## The Young's modulus, mean nearest-neighbour distance and transverse speed of sound of crystals of space group R-3m

Here we look at 14 crystals of space group R-3m. For each one, the table gives the Young's modulus, mean nearest-neighbour distance and transverse speed of sound, calculated with SevenNet-0 using SevenNet.

```
crystal     Young's modulus (GPa)  mean nearest-neighbour distance (Å)  transverse speed of sound (km/s)
KSbO2                       73.31                                 2.48                               2.5
Ni4N                       153.33                                 2.14                               2.5
Al3GaH12                    48.62                                 1.73                               3.8
KAsO2                      110.63                                 2.33                               3.2
CuAsTe2                     59.38                                 2.82                               1.8
NaN3                        31.58                                 1.53                               2.6
CoCu5S8                     58.24                                 2.26                               2.1
NdSiO                       89.10                                 2.38                               2.5
BaSrHfSnO6                 220.46                                 2.25                               3.5
Y3InN4                     159.11                                 2.43                               3.1
Ti2MnNi3O8                 143.08                                 1.92                               3.3
KBiO2                       78.80                                 2.54                               2.2
CoW                        158.51                                 2.61                               1.9
TaPd                        95.67                                 2.86                               1.5
```

There is a tendency here: a higher transverse speed of sound usually goes along with a smaller mean nearest-neighbour distance. Here is one case that does not fit: the transverse speed of sound is 3.5 km/s for BaSrHfSnO6 and 2.6 km/s for NaN3, while the mean nearest-neighbour distance is 2.25 Å for BaSrHfSnO6 and 1.53 Å for NaN3, so BaSrHfSnO6 has the larger mean nearest-neighbour distance of the two. Of all the crystals in the table, Al3GaH12 has the highest transverse speed of sound, 3.8 km/s, and TaPd has the lowest, 1.5 km/s.